# A table of sheets that contain tin with their mean nearest-neighbour distance, layer spacing and energy above the bulk

The following table gives the calculated mean nearest-neighbour distance, layer spacing and energy above the bulk for each of 10 sheets that contain tin. All values were obtained with PET-OMat-S+D3(BJ) in UPET.

```json
[
  {"crystal": "ZnSnSe2", "form": "4 layers", "mean nearest-neighbour distance (Å)": 2.5657, "layer spacing (Å)": 7.810, "energy above the bulk (J/m²)": 0.385},
  {"crystal": "Mg2SnBr6", "form": "2 layers", "mean nearest-neighbour distance (Å)": 2.7194, "layer spacing (Å)": 6.313, "energy above the bulk (J/m²)": 0.195},
  {"crystal": "Sn3Se5S", "form": "2 layers", "mean nearest-neighbour distance (Å)": 2.6709, "layer spacing (Å)": 6.028, "energy above the bulk (J/m²)": 0.381},
  {"crystal": "SnS2", "form": "3 layers", "mean nearest-neighbour distance (Å)": 2.5811, "layer spacing (Å)": 5.856, "energy above the bulk (J/m²)": 0.330},
  {"crystal": "HfSn2S6", "form": "2 layers", "mean nearest-neighbour distance (Å)": 2.5610, "layer spacing (Å)": 5.809, "energy above the bulk (J/m²)": 0.346},
  {"crystal": "Zr2HfSnS8", "form": "2 layers", "mean nearest-neighbour distance (Å)": 2.5438, "layer spacing (Å)": 5.773, "energy above the bulk (J/m²)": 0.402},
  {"crystal": "ZrSnS4", "form": "4 layers", "mean nearest-neighbour distance (Å)": 2.5572, "layer spacing (Å)": 5.750, "energy above the bulk (J/m²)": 0.378},
  {"crystal": "SnO", "form": "3 layers", "mean nearest-neighbour distance (Å)": 2.1464, "layer spacing (Å)": 5.668, "energy above the bulk (J/m²)": 0.419},
  {"crystal": "PtSnS4", "form": "3 layers", "mean nearest-neighbour distance (Å)": 2.4251, "layer spacing (Å)": 5.275, "energy above the bulk (J/m²)": 0.452},
  {"crystal": "MgSn2O3", "form": "2 layers", "mean nearest-neighbour distance (Å)": 2.0639, "layer spacing (Å)": 4.620, "energy above the bulk (J/m²)": 0.382}
]
```

A general tendency may be observed here: the larger the mean nearest-neighbour distance, the lower, as a rule, the energy above the bulk. The tendency does not hold in every case. Compare ZnSnSe2 and ZrSnS4: the former has the larger mean nearest-neighbour distance (2.5657 Å against 2.5572 Å), but its energy above the bulk is higher (0.385 J/m² against 0.378 J/m²).